# Crystals of space group P3m1 that contain selenium: lattice parameter a and density

For 9 crystals of space group P3m1 that contain selenium, the lattice parameter a and density were calculated with rev-vdW-DF2, using VASP, and the results are collected in the table.

| crystal | a (Å) | density (g/cm³) |
|---|---|---|
| Ti3MoSe6S2 | 3.39 | 5.17 |
| GaIn3Te2SeS | 4.10 | 5.24 |
| HfVSe2S2 | 3.52 | 5.94 |
| TiWTe2Se2 | 3.49 | 7.55 |
| ZrWTe2Se2 | 3.57 | 7.61 |
| Bi4SeS | 4.17 | 8.68 |
| Re2TeSeS2 | 3.26 | 9.02 |
| Pt5TeSe8S | 3.80 | 9.47 |
| Pt3TeSe5 | 3.84 | 9.61 |

In these data the lattice parameter a does not follow the density in any evident way. In the density column, the top value is found for Pt3TeSe5 and the bottom value for Ti3MoSe6S2, 9.61 g/cm³ and 5.17 g/cm³ respectively.